# Computed maximum zone-centre phonon frequency without LO shift, density of states near the Fermi level and longitudinal speed of sound of crystals that contain magnesium

LDA calculations with SIESTA were performed for 7 crystals that contain magnesium, and the resulting maximum zone-centre phonon frequency without LO shift, density of states near the Fermi level and longitudinal speed of sound are given in the table.

| crystal | max. phonon at Γ, no LO shift (cm⁻¹) | DOS within 0.2 eV of the Fermi level (states/eV per atom) | longitudinal speed of sound (km/s) |
|---|---|---|---|
| Mg3P (Cu3Au type) | 308.7 | 0.37 | 5.9 |
| Mg2Pd (antifluorite) | 272.0 | 0.31 | 4.6 |
| Mg2CdBi2 (P-3m1) | 215.4 | 0.30 | 2.8 |
| MgAu (CsCl type) | 221.5 | 0.27 | 3.9 |
| MgAg (CsCl type) | 223.3 | 0.27 | 4.6 |
| LiMg (CsCl type) | 355.3 | 0.40 | 6.4 |
| Mg2Cu (antifluorite) | 241.0 | 0.44 | 4.3 |

The upper end of the longitudinal speed of sound range is occupied by LiMg (6.4 km/s) and the lower end by Mg2CdBi2 (2.8 km/s). A higher longitudinal speed of sound is generally accompanied by a higher maximum zone-centre phonon frequency without LO shift, although the trend is not strict. One counterexample is found in MgAg, whose longitudinal speed of sound is higher than that of Mg2Cu (4.6 km/s against 4.3 km/s) while its maximum zone-centre phonon frequency without LO shift is lower (223.3 cm⁻¹ against 241.0 cm⁻¹).